Outward shift of the neighbours, maximum shift of a host atom and defect formation energy for a set of point defects in crystals that contain silicon

The table lists the outward shift of the neighbours, maximum shift of a host atom and defect formation energy of 20 point defects in crystals that contain silicon. All values were calculated with PET-OMAD-S in UPET 0.3.1.

| crystal | crystal structure | defect | mean outward shift of neighbours (Å) | max. shift of a host atom (Å) | defect formation energy (eV) |
|---|---|---|---|---|---|
| NbWMoSi6 | I4mm | Mo-on-W antisite, cell of 36 atoms | 0.0 | 0.00 | −0.5 |
| ZrCuSiP | P4/nmm | Si vacancy, cell of 31 atoms | 0.0 | 0.05 | 2.2 |
| Zr4HfTiSi4 | P4/m | Ti-on-Zr antisite, cell of 30 atoms | 0.0 | 0.07 | 0.4 |
| TiTaSi4 | Amm2 | Si-on-Ti antisite, cell of 30 atoms | 0.0 | 0.12 | 3.9 |
| W3Si4Ge2 | Fmm2 | W vacancy (next to 2 Ge and 8 Si), cell of 26 atoms | 0.0 | 0.12 | 3.2 |
| BaPtSi3 | I4mm | Ba vacancy, cell of 24 atoms | −0.1 | 0.12 | 3.4 |
| Si3Ge4Sn | Pmm2 | Sn-on-Ge antisite (next to 4 Si), cell of 32 atoms | 0.1 | 0.14 | 0.3 |
| Pd3Pt3Si2Ge | P-62m | Si vacancy, cell of 26 atoms | 0.1 | 0.15 | 3.0 |
| TiSi | Cmmm | Ti vacancy, cell of 31 atoms | −0.1 | 0.19 | 1.2 |
| ZrTiSi4 | Amm2 | Si vacancy (site 2 of 4), cell of 29 atoms | 0.0 | 0.20 | 1.2 |
| PdPtSi2 | P2_1/m | Pd vacancy, cell of 31 atoms | −0.1 | 0.22 | 1.9 |
| Si2Ge3Pb | P3m1 | Ge-on-Pb antisite, cell of 24 atoms | −0.2 | 0.22 | −0.9 |
| BaPtSi | P2_13 | Pt vacancy, cell of 23 atoms | 0.2 | 0.24 | 2.8 |
| CdCu2SiSe4 | I-4 | Cd vacancy, cell of 31 atoms | −0.3 | 0.27 | 1.4 |
| SiSn3C4 | P-43m | C vacancy, cell of 31 atoms | 0.0 | 0.33 | 0.4 |
| Si3Ge | Pmm2 | Si vacancy (site 3 of 3), +1% biaxial strain in the (100) plane, cell of 31 atoms | −0.3 | 0.47 | 3.1 |
| SiGe2C | P3m1 | Ge vacancy (next to 1 C), cell of 31 atoms | 0.1 | 0.54 | 0.1 |
| Si6GeSn | Pm | Si vacancy (site 2 of 6), cell of 31 atoms | 0.2 | 0.88 | 1.9 |
| LaAlSi | I4_1md | Al-on-La antisite, cell of 30 atoms | −0.2 | 1.50 | 2.5 |
| Si2GeSn | Pmm2 | Sn vacancy (site 1 of 2), cell of 23 atoms | −0.8 | 2.58 | 1.7 |

The defect formation energy is highest for the Si-on-Ti antisite in TiTaSi4 (3.9 eV) and lowest for the Ge-on-Pb antisite in Si2Ge3Pb (−0.9 eV). No clear tendency connects the defect formation energy with the maximum shift of a host atom in these crystals.